Calculated formation energy, elastic constant C44, elastic constant C11 and elastic constant C33 for crystals that contain indium

We ran PET-MAD-S 1.6 calculations in UPET 0.3.1 for 11 crystals that contain indium. The table shows the resulting formation energy, elastic constant C44, elastic constant C11 and elastic constant C33.

```json
[
  {"crystal": "Ga2InN3 (I4/mmm)", "formation energy (eV/atom)": -0.033, "C44 (GPa)": 156.24, "C11 (GPa)": 421.0, "C33 (GPa)": 315.45},
  {"crystal": "Sc5InN6 (P4/mmm)", "formation energy (eV/atom)": -1.837, "C44 (GPa)": 154.87, "C11 (GPa)": 408.9, "C33 (GPa)": 361.44},
  {"crystal": "AlIn2B5N8 (P3m1)", "formation energy (eV/atom)": -0.422, "C44 (GPa)": 79.95, "C11 (GPa)": 349.1, "C33 (GPa)": 700.76},
  {"crystal": "YGaIn2N4 (P3m1)", "formation energy (eV/atom)": -0.576, "C44 (GPa)": 38.42, "C11 (GPa)": 210.6, "C33 (GPa)": 229.48},
  {"crystal": "Al2InBAs4 (P3m1)", "formation energy (eV/atom)": -0.203, "C44 (GPa)": 33.82, "C11 (GPa)": 121.2, "C33 (GPa)": 177.58},
  {"crystal": "Ga2InAs3 (I-4m2)", "formation energy (eV/atom)": -0.405, "C44 (GPa)": 44.76, "C11 (GPa)": 111.7, "C33 (GPa)": 93.52},
  {"crystal": "InAuSe2 (P3m1)", "formation energy (eV/atom)": -0.333, "C44 (GPa)": 4.67, "C11 (GPa)": 88.6, "C33 (GPa)": 56.77},
  {"crystal": "Al2GaInSb4 (R3m)", "formation energy (eV/atom)": -0.236, "C44 (GPa)": 21.48, "C11 (GPa)": 84.8, "C33 (GPa)": 93.75},
  {"crystal": "InAu3Bi4 (P-3m1)", "formation energy (eV/atom)": -0.002, "C44 (GPa)": 19.77, "C11 (GPa)": 83.7, "C33 (GPa)": 78.23},
  {"crystal": "InBSb2 (P3m1)", "formation energy (eV/atom)": 0.343, "C44 (GPa)": 27.30, "C11 (GPa)": 77.5, "C33 (GPa)": 140.92},
  {"crystal": "Na2InBC2 (P-6m2)", "formation energy (eV/atom)": 0.851, "C44 (GPa)": 26.03, "C11 (GPa)": 35.8, "C33 (GPa)": 89.86}
]
```

The highest formation energy in the table belongs to Na2InBC2, at 0.851 eV/atom. The lowest belongs to Sc5InN6, at -1.837 eV/atom. The formation energy and the elastic constant C11 tend to move in opposite directions. Ga2InN3 breaks the pattern when set beside Ga2InAs3. Its formation energy is higher (-0.033 eV/atom against -0.405 eV/atom). Its elastic constant C11, however, is higher (421.0 GPa against 111.7 GPa). Among the entries, 4 contain nitrogen. Their formation energy averages -0.717 eV/atom, while the other crystals average 0.002 eV/atom.